**Crystals that contain tin: maximum zone-centre phonon frequency without LO shift and elastic constant C11**

Below are maximum zone-centre phonon frequency without LO shift and elastic constant C11 for 8 crystals that contain tin. The values were computed with LDA, using Quantum ESPRESSO.

```
crystal,"max. phonon at Γ, no LO shift (cm⁻¹)",C11 (GPa)
TiSnO3 (cubic perovskite),521.3,350.58
ZrGe2SnO6 (P4/mmm),877.2,281.81
SiSn3C4 (P-43m),707.0,256.59
SnC (zinc blende),567.4,221.83
ScCuSn (half-Heusler),240.9,189.17
SnS (rock salt),55.2,167.96
SnTe (rock salt),37.2,146.32
Sn3TeSe2 (P-3m1),155.0,97.53
```

- Maximum zone-centre phonon frequency without LO shift and elastic constant C11 tend to rise together: where maximum zone-centre phonon frequency without LO shift is higher, elastic constant C11 is mostly higher.
- SiSn3C4 and TiSnO3 depart from this. The maximum zone-centre phonon frequency without LO shift of SiSn3C4 is higher (707.0 cm⁻¹ against 521.3 cm⁻¹), but its elastic constant C11 is lower (256.59 GPa against 350.58 GPa).
- The elastic constant C11 of TiSnO3, 350.58 GPa, is the highest in the table. That of Sn3TeSe2, 97.53 GPa, is the lowest.